Volume per atom, density and band gap of crystals that contain magnesium

Using VASP 6.6.1, the volume per atom, density and band gap of the 15 crystals that contain magnesium collected in this table were computed with PBEsol. As for the mean atomic mass, it is fixed by the formula and does not depend on the calculations. Band gaps calculated with PBEsol are usually smaller than measured ones.

```
crystal              volume per atom (Å³)  density (g/cm³)  mean atomic mass (u)  band gap (eV)
MgAl2O4 (I4/mmm)                      9.9             3.41                    20           0.00
Li3MgGa4 (P-4m2)                     16.1             4.18                    41           0.00
Na2Mg2CS (P4mm)                      18.0             2.14                    23           0.66
Mg2ScSe3F (P-6m2)                    18.1             4.58                    50           1.50
Mg3AlSi8 (R-3m)                      18.6             2.42                    27           0.00
Mg6GaCu (Amm2)                       19.4             2.99                    35           0.00
LuMgCuAs2 (P3m1)                     19.5             7.02                    83           0.19
Mg5TeSe2S2 (Cm)                      20.2             3.87                    47           1.70
Mg2Zn6TeSeS6 (Cm)                    21.4             4.07                    52           0.64
LaMg3Si2 (P6/mmm)                    21.4             3.46                    45           0.00
SrMgS2 (R-3m)                        21.7             3.36                    44           2.41
K2MgCl4 (I4/mmm)                     26.7             2.17                    35           4.86
Mg2Ag4Ge2Te5S3 (P1)                  27.2             5.18                    85           0.40
Mg3TeSe2 (P3m1)                      28.4             3.49                    60           1.58
Mg2GaTlI8 (Cmmm)                     36.7             5.05                   111           0.00
```

- Moving to entries with a higher mean atomic mass, one usually finds that the volume per atom is larger as well.
- Compared with K2MgCl4, Mg2ScSe3F has a higher mean atomic mass (50 u vs. 35 u) and still a smaller volume per atom (18.1 Å³ vs. 26.7 Å³), contrary to the trend.
- Of all entries, MgAl2O4 has the smallest volume per atom at 9.9 Å³, whereas Mg2GaTlI8 reaches 36.7 Å³, the largest volume per atom listed.